### Effective hole mass, volume per atom and density for a set of crystals that contain tellurium

For 16 crystals that contain tellurium, effective hole mass, volume per atom and density were computed at the PBEsol level using GPAW and are summarized in the table.

\begin{tabular}{lrrr}
\hline
crystal & hole mass (mₑ) & volume per atom (Å³) & density (g/cm³) \\
\hline
Cd4Te3Se (P-43m) & 0.126 & 32.3 & 5.852 \\
MgZnHgTe3 (P3m1) & 0.128 & 31.8 & 5.857 \\
ZnCd4Te5 (Cm) & 0.150 & 32.5 & 5.883 \\
ZnCd3Te4 (P3m1) & 0.173 & 32.3 & 5.864 \\
BaBeTe2 (R-3m) & 0.181 & 29.2 & 5.718 \\
MgZn3Cd4Te8 (I-4m2) & 0.181 & 31.4 & 5.588 \\
ZnGa2Te4 (I-4) & 0.191 & 29.5 & 5.749 \\
LiIn2AgTe4 (I-4) & 0.242 & 32.5 & 5.455 \\
MgZn2CdTe4 (P3m1) & 0.257 & 30.6 & 5.272 \\
Ga2TeSe2 (P1) & 0.264 & 26.6 & 5.300 \\
LiGaTe2 (I-42d) & 0.330 & 29.4 & 4.673 \\
Li2AlGaTe4 (Pc) & 0.369 & 29.6 & 4.358 \\
Mg6TeSeS4 (P3m1) & 0.449 & 24.7 & 2.692 \\
FeTeS (Pmn2\_1) & 0.638 & 16.6 & 7.184 \\
Na2YTe2F (Cmmm) & 0.642 & 27.7 & 4.082 \\
BaSrMgTeO6 (F-43m) & 1.125 & 12.9 & 6.101 \\
\hline
\end{tabular}

A larger effective hole mass is mostly accompanied by a smaller volume per atom. Compared with MgZnHgTe3, LiIn2AgTe4 has a larger effective hole mass (0.242 mₑ against 0.128 mₑ), while its volume per atom is larger (32.5 Å³ against 31.8 Å³). Mean effective hole mass: 0.180 mₑ for the 6 crystals that contain zinc, 0.437 mₑ for the rest. FeTeS and Na2YTe2F have nearly equal effective hole mass (0.638 mₑ and 0.642 mₑ) but clearly different volume per atom (16.6 Å³ and 27.7 Å³). BaSrMgTeO6 has the largest effective hole mass in the table (1.125 mₑ), and Cd4Te3Se has the smallest effective hole mass (0.126 mₑ).